## Minimum direct gap, ionisation energy and electron affinity calculated for films with (110) faces

The following table contains calculated values of minimum direct gap, ionisation energy and electron affinity for 17 films with (110) faces. The calculations were carried out in GPAW 26.7.0 with PBE. Before these calculations, the crystal structures had been relaxed with PBEsol.

| crystal | crystal structure | film | minimum direct gap (eV) | ionisation energy (eV) | electron affinity (eV) |
|---|---|---|---|---|---|
| MgO(110) | rock salt | 4.5 Å | 1.342 | 4.43 | 3.08 |
| MgCdS2(110) | P4/mmm | 13.3 Å | 1.239 | 4.76 | 4.54 |
| AlSb(110) | zinc blende | 10.9 Å | 1.183 | 4.84 | 4.34 |
| Na2PS3(110) | C2/m | 5.6 Å | 3.197 | 4.99 | 2.03 |
| GaCuSe2(110) | I-42d | 9.8 Å | 1.097 | 5.13 | 4.03 |
| BeSnP2(110) | I-42d | 7.6 Å | 1.106 | 5.15 | 4.44 |
| ZnTe(110) | zinc blende | 6.4 Å | 1.968 | 5.16 | 3.57 |
| AlAs(110) | zinc blende | 10.0 Å | 1.274 | 5.20 | 4.43 |
| CdTe(110) | zinc blende | 11.5 Å | 1.403 | 5.21 | 3.81 |
| ZrNF(110) | half-Heusler | 7.3 Å | 3.309 | 5.21 | 1.97 |
| GaP(110) | – | 10 Å, P at the surface | 1.673 | 5.29 | 4.29 |
| CdS(110) | zinc blende | 6.2 Å | 1.777 | 5.85 | 4.07 |
| NaBr(110) | rock salt | 12.5 Å | 3.699 | 5.97 | 2.27 |
| NaCl(110) | rock salt | 21.8 Å | 4.424 | 6.24 | 1.82 |
| TiO2(110) | P4_2/mnm | 13.0 Å | 2.128 | 7.38 | 5.26 |
| HfTiO4(110) | Pmc2_1 | 7.1 Å | 3.443 | 7.51 | 4.07 |
| K2SiF6(110) | Fm-3m | 8.6 Å | 6.513 | 8.08 | 1.57 |

The largest electron affinity in the table is found for TiO2(110) (5.26 eV), and the smallest electron affinity for K2SiF6(110) (1.57 eV). In general, the electron affinity tends to be smaller where the minimum direct gap is larger. This is a tendency, not a strict rule.

Not all crystals follow the trend, as TiO2(110) and GaCuSe2(110) show. The minimum direct gap is larger for TiO2(110) (2.128 eV versus 1.097 eV), but the electron affinity of TiO2(110), 5.26 eV, is larger than that of GaCuSe2(110), 4.03 eV. The table can be split into the 3 crystals that contain sodium and the rest. The mean electron affinity is 2.04 eV for the first group and 3.82 eV for the second.